Crystals that contain scandium: formation energy, density of states near the Fermi level and volume per atom

Below are the formation energy, density of states near the Fermi level and volume per atom of 14 crystals that contain scandium. They were calculated with Quantum ESPRESSO 7.5, using LDA. Whether each of these crystals can actually be made was not shown by the calculations. Some of them exist only on paper.

\begin{tabular}{lrrr}
\hline
crystal & formation energy (eV/atom) & DOS within 0.2 eV of the Fermi level (states/eV per atom) & volume per atom (Å³) \\
\hline
La2ScV (Pmm2) & 0.509 & 1.308 & 24.289 \\
Y2ScNb (Pmm2) & 0.262 & 1.199 & 23.703 \\
ScCd (CsCl type) & -0.360 & 1.110 & 20.239 \\
ScNbSe4 (P-6m2) & -0.945 & 1.026 & 21.523 \\
ScNbTe4 (P-6m2) & -0.593 & 0.990 & 26.459 \\
SrMgScCd (P4mm) & -0.164 & 0.966 & 25.695 \\
ScFeAsO (P4/nmm) & -1.908 & 0.499 & 12.995 \\
Sc3PbC (Pm-3m) & -0.796 & 0.485 & 17.730 \\
ScAlAu2 (Heusler) & -0.774 & 0.439 & 16.722 \\
ScInAu2 (Heusler) & -0.698 & 0.432 & 18.048 \\
ScCu2 (I4/mmm) & -0.273 & 0.374 & 13.911 \\
Sc5P2N3 (R-3m) & -1.892 & 0.261 & 13.185 \\
ScAlSiO (R-3m) & -1.578 & 0.130 & 15.249 \\
ScN (rock salt) & -2.339 & 0.034 & 10.855 \\
\hline
\end{tabular}

A higher formation energy generally went together with a larger volume per atom. ScCu2 was an exception when compared with ScNbSe4. Its formation energy was higher, -0.273 eV/atom against -0.945 eV/atom, and yet its volume per atom was smaller, 13.911 Å³ against 21.523 Å³. A further case was recorded for Y2ScNb and ScNbTe4: although the formation energy of Y2ScNb (0.262 eV/atom) was higher than that of ScNbTe4 (-0.593 eV/atom), the volume per atom of Y2ScNb (23.703 Å³) was smaller than that of ScNbTe4 (26.459 Å³). The calculated formation energy was highest for La2ScV (0.509 eV/atom) and lowest for ScN (-2.339 eV/atom).